**Results for films with (010) faces: band gap and ionisation energy**

This table summarises the band gap and ionisation energy of 8 films with (010) faces. Each value comes from a PBEsol calculation run in SIESTA 5.4.2. Structural relaxation was carried out separately, using PBE, before the properties were calculated.

| crystal | crystal structure | film | band gap (eV) | ionisation energy (eV) |
|---|---|---|---|---|
| CaF2(010) | Pnma | 5.5 Å | 7.04 | 8.345 |
| Ge2TeS(010) | Cm | 4.0 Å | 1.01 | 4.947 |
| Sc2TaNbO8(010) | Cmmm | 10.4 Å | 1.84 | 6.978 |
| HfSiO4(010) | Cmmm | 13.1 Å | 1.48 | 7.190 |
| Ga3InAs4(010) | Cm | 10.4 Å | 1.01 | 4.997 |
| AlBN2(010) | Cm | 5.4 Å | 2.15 | 5.109 |
| AlGa5P6(010) | Cm | 11.7 Å | 1.08 | 5.266 |
| TaNbO5(010) | Cm | 3.9 Å | 2.60 | 6.546 |

There is a broad tendency for a higher ionisation energy to go with a larger band gap. The tendency does not hold for HfSiO4(010) and AlBN2(010). The ionisation energy is 7.190 eV for HfSiO4(010) and 5.109 eV for AlBN2(010), while the band gap is 1.48 eV and 2.15 eV respectively, so the band gap of HfSiO4(010) is smaller.